## Table of density, volume per atom and formation energy for crystals that contain sulfur

For 12 crystals that contain sulfur, the density, volume per atom and formation energy were calculated with MACE-MPA-0 in MACE 0.3.16 and collected in the table below. The mean atomic mass was not a calculated result. It followed directly from the chemical formula. Whether every one of these crystals can be made was not shown by these calculations. Some of them exist only on paper.

```
crystal,structure,density (g/cm³),mean atomic mass (u),volume per atom (Å³),formation energy (eV/atom)
CdCuSeSO8,Cm,4.26,34.6,13.475,-1.1131
ZnCr4FeS8,F-43m,3.88,41.8,17.886,-0.6406
Zn2SeS,C2/m,5.60,60.4,17.935,-0.4589
Zr3TiS8,I-42m,3.85,48.2,20.751,-1.2335
AlIn3S6,R3,4.39,56.4,21.307,-0.6285
Zn4CdS5,R3m,4.16,53.4,21.332,-0.7629
GaIn3S4,Cmmm,5.03,67.8,22.397,-0.3990
Zn6TeSe2S3,P3m1,4.69,64.5,22.825,-0.6936
Zr2HfTiS8,C222,4.00,55.4,23.027,-1.3430
CaWS4,I4_1/a,3.99,58.7,24.404,-0.9049
HgS,P6_3mc,7.12,116.3,27.143,-0.1356
Cd3PbS4,R3m,4.92,84.1,28.400,-0.5587
```

Of the crystals listed, Cd3PbS4 had the largest volume per atom, 28.400 Å³, and CdCuSeSO8 had the smallest volume per atom, 13.475 Å³. The crystals with the larger volume per atom generally also had the higher mean atomic mass.

An exception was Zn4CdS5: its volume per atom of 21.332 Å³ was larger than the 17.935 Å³ of Zn2SeS, yet its mean atomic mass, 53.4 u, was lower than that of Zn2SeS, 60.4 u. Taken separately, the 3 crystals that contain selenium averaged 18.078 Å³ in volume per atom, while the others averaged 22.961 Å³.